We calculated shear modulus and bulk modulus for 17 crystals that contain nitrogen. All values come from GFN1-xTB calculations carried out in tblite 0.8.0.

```
crystal             shear modulus (GPa)  bulk modulus (GPa)
BN (rock salt)                      289                 376
B4PN3 (Pmm2)                        250                 293
Ti2CN (P4/mmm)                      129                 257
Ti3CN2 (Immm)                       118                 247
ZrTi4N5 (R-3m)                      120                 236
HfTi5CN5 (P3m1)                     112                 225
HfTi5N6 (P2/m)                      110                 224
B2PN (P3m1)                         174                 218
HfSi4GeN8 (F-43m)                   105                 193
B4As3N (P-43m)                      149                 184
HfSi5N8 (Pm)                         55                 163
ScGa6InN8 (P-42m)                    44                 101
Al5AsP3N (Imm2)                      35                  72
Al5P4N (R3m)                         35                  72
Al6As3P2N (P31m)                     31                  71
Al7As2P3N2 (Cm)                      34                  70
Al3Ga2As4N (I-4m2)                   28                  63
```

Of all the entries, BN reaches the highest shear modulus and Al3Ga2As4N the lowest, with 289 GPa and 28 GPa respectively. Crystals with a higher shear modulus tend to have a higher bulk modulus as well, though not in every case.

The tendency does not hold for B2PN and Ti3CN2. Although the shear modulus of B2PN is higher (174 GPa compared with 118 GPa), its bulk modulus of 218 GPa is lower than the 247 GPa of Ti3CN2. The comparison of B4As3N with HfTi5CN5 also runs against the tendency. The shear modulus of B4As3N is higher (149 GPa versus 112 GPa), but its bulk modulus is lower (184 GPa versus 225 GPa). The 4 crystals that contain boron have a mean shear modulus of 216 GPa, compared with 74 GPa for the others.

It should be kept in mind that these calculations say nothing about whether each crystal can actually be made. Some of them are known only on paper.